## Computed substitution energy and distance to the site's neighbours across boron-doped crystals

We report here the substitution energy and distance to the site's neighbours of 12 boron-doped crystals. Each value comes from a PBE calculation run in GPAW 26.7.0.

```
crystal,crystal structure,defect,substitution energy (eV),mean distance to neighbours (Å)
Si2GeC,P3m1,"B-doped, cell of 36 atoms",-1.507,2.0830
SiGe2,Pm,"B-doped, cell of 24 atoms",0.797,2.1287
SiGe5,P3m1,"B-doped, cell of 24 atoms",1.028,2.1788
Si7C,P-43m,"B-doped, cell of 32 atoms",-0.763,2.1007
SiGe3,R-3m,"B-doped, cell of 32 atoms",0.970,2.1674
Si2Ge,Cm,"B-doped, cell of 24 atoms",0.683,2.1060
Si3Ge3N8,P-6,"B-doped, cell of 28 atoms",2.727,1.6235
Si,C2/m,"B-doped, cell of 32 atoms",1.121,2.1004
Si7Ge,P-4m2,"B-doped, −3% biaxial strain in the (001) plane, cell of 32 atoms",0.410,2.0717
SiC7,P-42m,"B-doped, +0.8% biaxial strain in the (001) plane, cell of 32 atoms",0.354,1.7149
SiC,P3m1,"B-doped, cell of 40 atoms",1.975,1.9591
TaSiC2,P6_3mc,"B-doped, cell of 32 atoms",1.679,1.7913
```

At the upper end of the distance to the site's neighbours column stands B-doped SiGe5 with 2.1788 Å. At the lower end stands B-doped Si3Ge3N8 with 1.6235 Å. Comparing the distance to the site's neighbours with the substitution energy across the table reveals no consistent pattern. The distance to the site's neighbours is almost equal for B-doped Si7C (2.1007 Å) and B-doped Si (2.1004 Å), whereas the substitution energy is -0.763 eV for the former and 1.121 eV for the latter.

Defect energies here refer to neutral defects and to exchange of atoms with the pure elements.